The maximum atomic spin moment and density of states near the Fermi level of point defects in crystals that contain iron

Calculations with TPSS, carried out in VASP, give the maximum atomic spin moment and density of states near the Fermi level of the 11 point defects in crystals that contain iron listed below. Prior to the calculations reported here, each structure was relaxed with PBEsol.

```
crystal,crystal structure,defect,max. spin moment of an atom (μB),DOS within 0.4 eV of the Fermi level (states/eV per atom)
LiFeP,P4/nmm,25% Cr,0.798,0.60
Mn3Fe3Si2,P-6m2,25% Ga,1.586,0.88
Mn2FeSi,Heusler,"Si vacancy, cell of 31 atoms",1.918,0.94
Fe7Co,Im-3m,"Ru-doped, cell of 32 atoms",2.364,0.81
Fe3Pt,Cu3Au type,25% Pb,2.531,1.02
Fe2Co3Ni3,P-4m2,16.7% Al,2.745,0.80
Fe2Ni9Pt,P4/mmm,11.1% Cu,2.848,0.99
Fe2PdPt,I4/mmm,"Pd vacancy, cell of 31 atoms",2.963,0.72
Fe3Ni5PdPt3,Pmmm,20% Cu,3.084,0.87
FePt3,Cu3Au type,25% Ru,3.215,1.18
Mn2FeSe2S,P3m1,"Se vacancy (next to 3 Fe and 3 Mn), cell of 23 atoms",3.896,0.66
```

With 1.18 states/eV per atom, FePt3 with 25% Ru shows the highest density of states near the Fermi level of the set, whereas LiFeP with 25% Cr, at 0.60 states/eV per atom, shows the lowest density of states near the Fermi level. No clear relation between maximum atomic spin moment and density of states near the Fermi level appears in this table. Taken on their own, the 5 crystals that contain platinum give a mean density of states near the Fermi level of 0.96 states/eV per atom, against 0.78 states/eV per atom for the rest.